Using VASP with r2SCAN, the maximum atomic spin moment and gap between filled and empty levels were calculated for 10 point defects in crystals that contain nitrogen. The table below shows what came out. Before these calculations, the crystal structures had been relaxed with PBEsol.

| crystal | crystal structure | defect | max. spin moment of an atom (μB) | gap between filled and empty levels (eV) |
|---|---|---|---|---|
| AlN | zinc blende | N vacancy, cell of 53 atoms | 0.026 | 0.000 |
| LiH2N | I-4 | Li vacancy (4-fold site), cell of 31 atoms | 0.158 | 0.000 |
| Y2Sc2AlN5 | R3m | 20% C | 0.409 | 0.000 |
| Si3Ge3N8 | P-6 | N vacancy (next to 3 Ge), cell of 27 atoms | 0.142 | 0.000 |
| Si2GeN4 | Cc | Sb-doped, cell of 28 atoms | 0.198 | 0.278 |
| SiGe5N8 | Cc | Ge vacancy (site 3 of 5), cell of 27 atoms | 0.706 | 0.290 |
| La3Al3N2O6 | Cm | La vacancy (next to 1 N and 3 O), cell of 27 atoms | 1.056 | 0.557 |
| YScAl4N6 | Cm | Al vacancy (site 2 of 2), cell of 35 atoms | 0.515 | 0.633 |
| Sc3GaN4 | P-43m | Sc vacancy, cell of 31 atoms | 0.461 | 0.657 |
| Ga3InN4 | P3m1 | Fe-doped, cell of 32 atoms | 3.896 | 0.810 |

There is a tendency in the table: where the gap between filled and empty levels is larger, the maximum atomic spin moment is usually larger as well. It is a tendency, not a strict law, so some crystals may not follow it. One exception is given by the Sc vacancy in Sc3GaN4 and the Ge vacancy in SiGe5N8, with values of gap between filled and empty levels of 0.657 eV and 0.290 eV and values of maximum atomic spin moment of 0.461 μB and 0.706 μB. Here the crystal with the larger gap between filled and empty levels, the Sc vacancy in Sc3GaN4, has the smaller maximum atomic spin moment.